**Ionisation energy, energy above the bulk and layer spacing of sheets that contain hydrogen**

Each row of the table is one of 7 sheets that contain hydrogen, and the columns give its ionisation energy, energy above the bulk and layer spacing. The numbers were calculated in VASP with r2SCAN+rVV10.

| crystal | form | ionisation energy (eV) | energy above the bulk (J/m²) | layer spacing (Å) |
|---|---|---|---|---|
| FeH2O2 | 2 layers | 1.240 | 0.718 | 4.470 |
| SiH | 4 layers | 5.296 | 0.181 | 4.984 |
| GeH | 2 layers | 5.014 | 0.180 | 5.016 |
| SnPHO3 | 2 layers | 6.186 | 0.369 | 6.083 |
| CdH2O2 | 2 layers | 4.551 | 0.624 | 4.583 |
| MgH2O2 | 2 layers | 4.678 | 0.613 | 4.605 |
| NiH2O2 | 4 layers | 2.833 | 0.721 | 4.467 |

As a rule, the layer spacing is smaller where the energy above the bulk is higher. This is a tendency, not a strict law. Compare SnPHO3 with SiH. Although SnPHO3 has the higher energy above the bulk (0.369 J/m², against 0.181 J/m²), its layer spacing of 6.083 Å is larger than the 4.984 Å of SiH. Of the crystals listed, NiH2O2 has the highest energy above the bulk (0.721 J/m²) and GeH the lowest (0.180 J/m²).